**Band gap and surface energy across films that contain indium**

Below you'll find band gap and surface energy for 13 films that contain indium. These are calculated values. I used Quantum ESPRESSO with PBEsol.

| crystal | crystal structure | film | band gap (eV) | surface energy (J/m²) |
|---|---|---|---|---|
| LaInPd2(10-10) | P6_3/mmc | 12.0 Å | 0.0 | 1.413 |
| In2Hg(100) | I4/mmm | 6.8 Å | 0.0 | 0.544 |
| AlGaInSb3(010) | Imm2 | 6.7 Å | 0.0 | 0.551 |
| In5Sn(010) | C2/m | 6.8 Å | 0.0 | 0.470 |
| Sc3InN4(010) | C2/m | 8.0 Å | 0.4 | 2.611 |
| InHg2(100) | I4/mmm | 9.2 Å | 0.0 | 0.442 |
| InHO2(100) | Pmn2_1 | 8.2 Å | 1.6 | 1.315 |
| In4NiAg(100) | I422 | 6.7 Å | 0.0 | 0.680 |
| AlIn4Sb5(11-20) | R3m | 9.1 Å | 0.7 | 0.451 |
| Y2Sc2InN5(100) | C2/m | 19.1 Å | 0.0 | 3.059 |
| ScInN2(11-20) | R-3m | 6.5 Å | 0.4 | 2.100 |
| InAg(11-20) | WC type | 6.4 Å | 0.0 | 0.615 |
| Sc4AlInN6(010) | C2/m | 4.7 Å | 0.0 | 3.071 |

There is no clear trend between band gap and surface energy in these crystals. The highest surface energy in the table belongs to Sc4AlInN6(010) (3.071 J/m²). The lowest belongs to InHg2(100) (0.442 J/m²). The mean surface energy is 2.710 J/m² for the 4 crystals that contain scandium. For all others it is 0.720 J/m².